**Density of states near the Fermi level and Fermi velocity in crystals of two elements**

Using MS2 as implemented in GPAW 26.7.0, the density of states near the Fermi level and Fermi velocity were computed for 11 crystals of two elements. The table summarizes these values. Structural relaxation was done separately, with PBE, before the properties were calculated. Unlike the other columns, the mean atomic mass is not calculated but is fixed by the chemical formula.

```
crystal	DOS within 0.2 eV of the Fermi level (states/eV per atom)	mean Fermi velocity (×10⁵ m/s)	mean atomic mass (u)
NiMo2 (fluorite)	1.2	3.67	83.5
VH (rock salt)	0.8	2.67	26.0
PtW3 (Cu3Au type)	0.8	6.12	186.7
VP (NiAs type)	0.6	2.44	41.0
PdSe (NiAs type)	0.5	4.53	92.7
PtSi (rock salt)	0.4	9.46	111.6
TiN (rock salt)	0.4	7.38	30.9
SiGe (NiAs type)	0.4	11.52	50.4
GaBi (P4/nmm)	0.3	6.46	139.4
LiHg (CsCl type)	0.3	11.93	103.8
InBi (P4/nmm)	0.3	6.58	161.9
```

Among the crystals in the table, LiHg has the highest Fermi velocity, at 11.93 ×10⁵ m/s, and VP the lowest, at 2.44 ×10⁵ m/s. The Fermi velocity and the density of states near the Fermi level tend to move in opposite directions: most crystals with a higher Fermi velocity have a lower density of states near the Fermi level. The comparison of PtSi with GaBi runs against this pattern. Although PtSi has a higher Fermi velocity (9.46 ×10⁵ m/s versus 6.46 ×10⁵ m/s), its density of states near the Fermi level of 0.4 states/eV per atom is higher than that of GaBi (0.3 states/eV per atom).